The table below gives Debye temperature, formation energy, elastic constant C33 and density for 15 crystals that contain strontium, all calculated with MACE-MPA-0 using MACE.

```
crystal	elastic Debye temperature (K)	formation energy (eV/atom)	C33 (GPa)	density (g/cm³)
K2SrSb2O7 (I4/mmm)	420	-1.9774	70	4.8
SrZn2SbAs (P3m1)	209	-0.5564	75	5.4
SrCaSb (I4/mmm)	243	-0.9162	80	4.0
SrAgO2 (P4/mmm)	344	-1.5982	121	6.2
SrHfSi3O9 (P-6c2)	486	-3.2292	195	4.2
BaSrIrO4 (I4mm)	336	-2.0318	212	7.6
Sr2TaRuO6 (P4/mmm)	434	-2.5802	227	6.9
Ba2SrNb3O9 (P-3m1)	471	-2.9112	235	6.2
BaSrZrPbO6 (P4_2/mmc)	427	-2.5823	245	6.6
Sr3Ti2RuO9 (P-3m1)	558	-2.8411	271	5.4
Sr3Ta2SnO9 (P4/mmm)	441	-2.7938	272	7.2
Sr2TiIrO6 (P4/mmm)	475	-2.5154	278	6.8
Ba2SrZr3O9 (P4/mmm)	519	-3.3711	293	5.7
SrNb2SnO6 (P4/mmm)	412	-2.4580	294	5.9
Sr3Hf2NbO9 (P4/mmm)	498	-3.3176	334	6.8
```

Crystals with a higher formation energy mostly have a lower elastic constant C33, though not in every case. One exception is SrNb2SnO6: its formation energy is higher than that of SrHfSi3O9 (-2.4580 eV/atom against -3.2292 eV/atom), yet its elastic constant C33 is higher (294 GPa against 195 GPa).